**Crystals that contain tantalum compared by mean nearest-neighbour distance and density**

For this comparison I took 14 crystals that contain tantalum and calculated their mean nearest-neighbour distance and density with PET-OMAD-S, using UPET 0.3.1. The mean atomic mass in the table follows from the formula alone, not from any calculation.

```json
[
  {"crystal": "TaVO5", "structure": "Cmcm", "mean nearest-neighbour distance (Å)": 1.81, "density (g/cm³)": 4.6, "mean atomic mass (u)": 44.6},
  {"crystal": "TaO2F", "structure": "P4/mmm", "mean nearest-neighbour distance (Å)": 1.96, "density (g/cm³)": 6.4, "mean atomic mass (u)": 58.0},
  {"crystal": "TaPC2", "structure": "R3m", "mean nearest-neighbour distance (Å)": 1.86, "density (g/cm³)": 8.5, "mean atomic mass (u)": 59.0},
  {"crystal": "TiTaSi2", "structure": "Cmmm", "mean nearest-neighbour distance (Å)": 2.56, "density (g/cm³)": 7.9, "mean atomic mass (u)": 71.2},
  {"crystal": "TaVSi2", "structure": "Pmmm", "mean nearest-neighbour distance (Å)": 2.54, "density (g/cm³)": 8.5, "mean atomic mass (u)": 72.0},
  {"crystal": "TaNb2B2", "structure": "P4/mbm", "mean nearest-neighbour distance (Å)": 2.23, "density (g/cm³)": 10.3, "mean atomic mass (u)": 77.7},
  {"crystal": "TaNbCS", "structure": "Imm2", "mean nearest-neighbour distance (Å)": 2.32, "density (g/cm³)": 10.1, "mean atomic mass (u)": 79.5},
  {"crystal": "ZrTaSi2", "structure": "P2_1/m", "mean nearest-neighbour distance (Å)": 2.55, "density (g/cm³)": 8.5, "mean atomic mass (u)": 82.1},
  {"crystal": "Hf2Ta2NbC5", "structure": "Imm2", "mean nearest-neighbour distance (Å)": 2.23, "density (g/cm³)": 12.7, "mean atomic mass (u)": 87.2},
  {"crystal": "TiTaCu2", "structure": "Heusler", "mean nearest-neighbour distance (Å)": 2.65, "density (g/cm³)": 10.3, "mean atomic mass (u)": 89.0},
  {"crystal": "Ta3CN2", "structure": "Imm2", "mean nearest-neighbour distance (Å)": 2.09, "density (g/cm³)": 14.1, "mean atomic mass (u)": 97.1},
  {"crystal": "TaMo2", "structure": "Fmmm", "mean nearest-neighbour distance (Å)": 2.71, "density (g/cm³)": 12.9, "mean atomic mass (u)": 124.3},
  {"crystal": "TaGe", "structure": "P6_3/mmc", "mean nearest-neighbour distance (Å)": 2.54, "density (g/cm³)": 9.9, "mean atomic mass (u)": 126.8},
  {"crystal": "TaPd2", "structure": "Immm", "mean nearest-neighbour distance (Å)": 2.76, "density (g/cm³)": 14.3, "mean atomic mass (u)": 131.3}
]
```

Crystals with a higher mean atomic mass mostly turn out to have a larger mean nearest-neighbour distance as well. The tendency does not hold for Ta3CN2 compared with TiTaSi2. Although the mean atomic mass of Ta3CN2 is higher (97.1 u against 71.2 u), its mean nearest-neighbour distance, 2.09 Å, is smaller than the 2.56 Å of TiTaSi2. The largest mean nearest-neighbour distance in the table belongs to TaPd2, at 2.76 Å, and the smallest to TaVO5, at 1.81 Å.